For 13 crystals of space group P3m1, minimum optical phonon frequency, elastic constant C33 and elastic constant C11 were calculated with MACE-MPA-0 using MACE. The results are given below.

```
crystal       min. optical phonon at Γ (cm⁻¹)  C33 (GPa)  C11 (GPa)
BaSrSnPbO6                               -132     175.47         43
Ca2CdHgS4                                  16      57.57         56
Mn5HgTe6                                   18      66.14         56
Sc4AlGaAs6                                 25      84.96         79
Zn3SiS                                     34      74.33        105
GaIn2Sb2As                                 38      85.76         80
Si6GeSn2C7                                 40     153.77        263
SiGe2Sn3                                   41      94.77         92
Ni5Ru2Si2Ge2                               45     220.49        275
ZnBeTe2                                    55     115.54         92
Hf2Nb3VN6                                  60     329.59        386
AlGa4InN6                                  63     333.42        294
Co7SiGe                                    93     392.98        363
```

- Crystals with a higher minimum optical phonon frequency mostly have a higher elastic constant C33 as well.
- The tendency does not hold for Zn3SiS compared with BaSrSnPbO6. Although the minimum optical phonon frequency of Zn3SiS is higher (34 cm⁻¹ against -132 cm⁻¹), its elastic constant C33, 74.33 GPa, is lower than the 175.47 GPa of BaSrSnPbO6.
- Elastic constant C33 ranges from 57.57 GPa for Ca2CdHgS4 to 392.98 GPa for Co7SiGe.

Phonon frequencies are tabulated in the usual convention, with imaginary frequencies entered as negative numbers. Any negative entry therefore marks the structure as unstable in its present form.